## Crystals of space group P4mm: formation energy and mean nearest-neighbour distance

The table below lists the formation energy and mean nearest-neighbour distance of 13 crystals of space group P4mm, calculated with PET-OMat-S in UPET.

```
crystal      formation energy (eV/atom)  mean nearest-neighbour distance (Å)
MgZn2SbP                         -0.082                               2.6745
CuPtMo2                           0.020                               2.6476
TiCuIrW                          -0.094                               2.6154
Co3Ni3Sb2                        -0.037                               2.6073
In3AsP2                          -0.022                               2.5995
Al2CuIr                          -0.434                               2.5438
TiNb2NiCu6                        0.008                               2.5307
CaZrPd6B                         -0.664                               2.4968
Co2Pd2RuSi5                      -0.346                               2.4874
MnFeCo3Ni3                       -0.038                               2.4835
CoPt3Si2Ge2                      -0.376                               2.4776
Fe2Co3Cu3                         0.078                               2.4761
Cr3CoNiPd                         0.230                               2.4760
```

Sorting the entries by mean nearest-neighbour distance gives no recognizable pattern in the formation energy. CoPt3Si2Ge2 and Cr3CoNiPd have nearly the same mean nearest-neighbour distance (2.4776 Å and 2.4760 Å) but clearly different values of formation energy (-0.376 eV/atom and 0.230 eV/atom).